Computed Fermi velocity and density of states near the Fermi level for a set of crystals of the NiAs type

The following table gives calculated values for the Fermi velocity and density of states near the Fermi level of 13 crystals of the NiAs type. The calculations were carried out in VASP 6.6.1 with PBE. It should be mentioned that the crystal structures were taken from an earlier relaxation with PBEsol. Only the mean atomic mass is not a calculated quantity here, as it follows from the formula.

| crystal | mean Fermi velocity (×10⁵ m/s) | DOS within 0.2 eV of the Fermi level (states/eV per atom) | mean atomic mass (u) |
|---|---|---|---|
| TiS | 2.741 | 0.56 | 39.96 |
| VP | 2.531 | 0.62 | 40.96 |
| NbC | 5.073 | 0.46 | 52.46 |
| InS | 6.700 | 0.33 | 73.44 |
| MoAs | 5.191 | 0.51 | 85.44 |
| ScTe | 3.454 | 0.77 | 86.28 |
| CrTe | 3.714 | 0.67 | 89.80 |
| GeSn | 9.856 | 0.51 | 95.67 |
| HfN | 5.064 | 0.25 | 96.25 |
| NbRu | 5.039 | 0.76 | 96.99 |
| NbAg | 2.426 | 1.10 | 100.39 |
| NiBi | 6.330 | 0.62 | 133.84 |
| AuSn | 11.434 | 0.32 | 157.84 |

Among these crystals, the density of states near the Fermi level is highest for NbAg and lowest for HfN, with values of 1.10 states/eV per atom and 0.25 states/eV per atom respectively. Broadly speaking, the Fermi velocity decreases as the density of states near the Fermi level increases in this set, so that a higher density of states near the Fermi level generally means a lower Fermi velocity. The trend does not hold for GeSn and HfN. Although the density of states near the Fermi level of GeSn is higher (0.51 states/eV per atom compared with 0.25 states/eV per atom), its Fermi velocity of 9.856 ×10⁵ m/s is higher than the 5.064 ×10⁵ m/s of HfN. The same kind of deviation appears for NbRu and TiS. The density of states near the Fermi level is higher for NbRu (0.76 states/eV per atom) than for TiS (0.56 states/eV per atom), and yet NbRu has the higher Fermi velocity, 5.039 ×10⁵ m/s compared with 2.741 ×10⁵ m/s. Of the crystals in the table, 3 contain niobium. Their mean density of states near the Fermi level is 0.77 states/eV per atom, whereas the remaining crystals have a mean of 0.52 states/eV per atom.